Densities of states near the Fermi level, calculated with revTPSS in VASP, for 6 crystals that contain tantalum. Values are below. Relaxation was done separately, with r2SCAN. The mean atomic mass column comes from the formula, not from the calculations.

```
crystal             mean atomic mass (u)  DOS within 0.2 eV of the Fermi level (states/eV per atom)
CaTaPd4P4 (C2/m)                   77.06                                                       0.24
Ta3NbSi4 (Pmmm)                    93.51                                                       0.40
TaW2N3 (Cm)                        98.44                                                       0.43
Ta2Nb2CN3 (P4/mmm)                 75.22                                                       0.47
Ta2S5 (Cmmm)                       74.60                                                       0.54
TaPt3 (Pmmn)                      191.55                                                       0.55
```

TaPt3 has the highest density of states near the Fermi level in the table, 0.55 states/eV per atom. CaTaPd4P4 has the lowest, 0.24 states/eV per atom. Density of states near the Fermi level shows no clear dependence on mean atomic mass in these rows.